Below are the Young's modulus, Poisson's ratio, bulk modulus and band gap of 9 crystals that contain sulfur, all calculated with r2SCAN in VASP.

```
crystal,structure,Young's modulus (GPa),Poisson's ratio,bulk modulus (GPa),band gap (eV)
VS,I4_1md,290.5,0.2264,176.98,0.0
Pt4Se3S,Pm-3m,107.8,0.3799,149.62,0.0
Al2Ag2SO3,C2,75.8,0.3625,91.81,1.3
TaS4,P4/mcc,140.4,0.2042,79.09,0.0
MgS,P6_3mc,57.7,0.3428,61.21,4.2
Ca4SeS3,Pm-3m,100.0,0.2137,58.21,2.7
SrPb3S4,Pm-3m,79.6,0.2664,56.82,0.8
Hg6TeS5,P31m,38.8,0.3799,53.82,0.0
CsGaS2,C2/c,21.0,0.2876,16.50,3.8
```

Of all the crystals here, VS has the highest bulk modulus (176.98 GPa) and CsGaS2 the lowest (16.50 GPa). Broadly speaking, a crystal with a higher bulk modulus also has a higher Young's modulus, but the pattern is not strict. Al2Ag2SO3 doesn't follow this. Its bulk modulus is higher than that of Ca4SeS3 (91.81 GPa against 58.21 GPa), yet its Young's modulus, 75.8 GPa, is lower than the 100.0 GPa of Ca4SeS3.